### Calculated minimum direct gaps of crystals of space group R-3m

We ran PBE calculations in Quantum ESPRESSO on 8 crystals of space group R-3m and collected their minimum direct gaps in the table below. Keep in mind that the geometries were taken from an r2SCAN relaxation done beforehand. The mean atomic mass is not a calculated result. It follows directly from the formula.

```
crystal,minimum direct gap (eV),mean atomic mass (u)
Cs2O,1.498,93.94
LaCuSe2,2.207,90.10
LaCuS2,2.397,66.64
YSeF,3.142,62.29
LaCuO2,2.497,58.61
NaBiF4,4.524,51.33
YSF,3.508,46.65
YOF,5.026,41.30
```

No crystal in the table has a minimum direct gap above that of YOF (5.026 eV) or below that of Cs2O (1.498 eV). Crystals with a larger minimum direct gap tend to have a lower mean atomic mass, though this is a tendency and not a strict rule. Take YSeF (minimum direct gap 3.142 eV, mean atomic mass 62.29 u) and LaCuO2 (minimum direct gap 2.497 eV, mean atomic mass 58.61 u). The first has the larger minimum direct gap, but its mean atomic mass is higher, which goes against the trend. Look at YOF 5.026 eV, YSF 3.508 eV, YSeF 3.142 eV. One element is swapped for the next one down its group each time, and the minimum direct gap decreases at every step. The 4 crystals that contain fluorine have a mean minimum direct gap of 4.050 eV. The others average 2.150 eV.